**Crystals of space group P6_3/mmc: calculated minimum direct gap, volume per atom and formation energy**

Below are the calculated minimum direct gap, volume per atom and formation energy of 6 crystals of space group P6_3/mmc. All values come from MS2 calculations in GPAW 26.7.0.

| crystal | minimum direct gap (eV) | volume per atom (Å³) | formation energy (eV/atom) |
|---|---|---|---|
| CuBr | 0.594 | 21.6 | -0.140 |
| GaCuS2 | 0.926 | 19.3 | -0.374 |
| ScN | 1.506 | 13.4 | -1.920 |
| LiBC | 1.507 | 7.6 | -0.426 |
| LiGaC | 1.681 | 12.5 | 0.347 |
| GaCuO2 | 1.933 | 11.1 | -1.319 |

The volume per atom and the minimum direct gap tend to run in opposite directions: a larger volume per atom usually comes with a smaller minimum direct gap. LiGaC and LiBC run against this tendency. The volume per atom is 12.5 Å³ for LiGaC and 7.6 Å³ for LiBC, but the minimum direct gap of LiGaC, 1.681 eV, is larger than that of LiBC, 1.507 eV.